Listed below are 11 crystals of space group I-4m2 and their maximum zone-centre phonon frequency without LO shift and mean nearest-neighbour distance, each computed in the unnamed plane-wave code with r2SCAN.

| crystal | max. phonon at Γ, no LO shift (cm⁻¹) | mean nearest-neighbour distance (Å) |
|---|---|---|
| Ga3In2Sb5 | 217.4 | 2.70 |
| CaCoNiSn2 | 240.5 | 2.68 |
| In5Bi2P3 | 293.9 | 2.66 |
| GaIn2Sb2P | 288.4 | 2.63 |
| AlGa2In2As5 | 366.5 | 2.50 |
| CaCoNiGe2 | 271.5 | 2.50 |
| Al2In3P5 | 430.4 | 2.47 |
| CaCoNiSi2 | 376.2 | 2.43 |
| Zn3TeS2 | 306.1 | 2.41 |
| Ga2InP3 | 364.3 | 2.40 |
| Si2Ge3C | 551.1 | 2.24 |

- The mean nearest-neighbour distances range from 2.24 Å for Si2Ge3C to 2.70 Å for Ga3In2Sb5.
- When the crystals are compared in pairs, the one with the larger mean nearest-neighbour distance usually has the lower maximum zone-centre phonon frequency without LO shift.
- This does not hold for Al2In3P5 compared with Ga2InP3. With a larger mean nearest-neighbour distance, 2.47 Å versus 2.40 Å, Al2In3P5 nonetheless has a higher maximum zone-centre phonon frequency without LO shift, 430.4 cm⁻¹ versus 364.3 cm⁻¹.
- In CaCoNiSi2 2.43 Å, CaCoNiGe2 2.50 Å, CaCoNiSn2 2.68 Å, where one element is exchanged for successive members of the same group, the mean nearest-neighbour distance grows from each compound to the next.